The following 16 point defects in crystals that contain selenium are shown with maximum shift of a host atom, outward shift of the neighbours, defect formation energy and gap between filled and empty levels. The calculations used PBE+D3(BJ) and were run in the unnamed code.

| crystal | crystal structure | defect | max. shift of a host atom (Å) | mean outward shift of neighbours (Å) | defect formation energy (eV) | gap between filled and empty levels (eV) |
|---|---|---|---|---|---|---|
| W2SeS3 | Pmm2 | S-on-Se antisite, cell of 24 atoms | 0.0 | −0.022 | −0.625 | 0.874 |
| BiSb3Te3Se3 | Pm | Se-on-Te antisite (next to 2 Bi and 1 Sb), cell of 40 atoms | 0.0 | −0.027 | −0.233 | 0.264 |
| Bi3Sb3Te5Se4 | Cm | Te-on-Se antisite (next to 1 Bi and 2 Sb), cell of 30 atoms | 0.1 | 0.040 | 0.196 | 0.066 |
| GaTlSeS | P3m1 | Se vacancy (next to 3 Tl), cell of 31 atoms | 1.0 | −0.143 | 0.898 | 0.163 |
| BiSbSe3 | R3m | Sb-on-Se antisite (next to 3 Sb), −0.5% biaxial strain in the (0001) plane, cell of 35 atoms | 0.1 | −0.062 | 0.980 | 0.000 |
| BiSb3Te5Se | R3m | Se-on-Sb antisite (site 2 of 3), cell of 30 atoms | 0.1 | 0.002 | 1.280 | 0.000 |
| Ga3InTeSe3 | P3m1 | Ga vacancy (next to 1 Ga and 3 Se), −0.75% biaxial strain in the (0001) plane, cell of 31 atoms | 2.3 | −0.643 | 1.361 | 0.000 |
| Sb2SeSI2 | P2_1/m | Se vacancy, cell of 23 atoms | 0.5 | −0.199 | 1.451 | 1.290 |
| SiSe2 | Ibam | Se-on-Si antisite, cell of 36 atoms | 0.4 | 0.222 | 1.480 | 1.340 |
| Al2TeSe | R3m | Al vacancy (next to 1 Al and 3 Te), cell of 51 atoms | 1.2 | −0.694 | 1.899 | 0.000 |
| Ga2In2Se3S | P3m1 | Se vacancy (site 1 of 3), +1% biaxial strain in the (0001) plane, cell of 31 atoms | 0.3 | −0.271 | 1.998 | 0.499 |
| BiSbTe2Se | C2/m | Se vacancy, cell of 29 atoms | 0.3 | −0.111 | 2.036 | 0.000 |
| In8Se5S3 | Pm | Se vacancy (site 1 of 5), cell of 31 atoms | 0.3 | −0.258 | 2.255 | 0.470 |
| MoSeS | P-6m2 | Se vacancy, cell of 23 atoms | 0.1 | −0.049 | 2.861 | 0.339 |
| Mo2SeS3 | P3m1 | S vacancy (site 3 of 3), cell of 23 atoms | 0.0 | −0.024 | 3.452 | 0.038 |
| WSeS | P3m1 | S vacancy (site 4 of 4), cell of 35 atoms | 0.0 | −0.041 | 3.640 | 0.370 |

In this table, the gap between filled and empty levels does not clearly track the outward shift of the neighbours. Averaged over the 6 crystals that contain tellurium, the gap between filled and empty levels is 0.055 eV. For the others it is 0.538 eV. Each defect is neutral. Its energy assumes atoms are exchanged with the pure elements.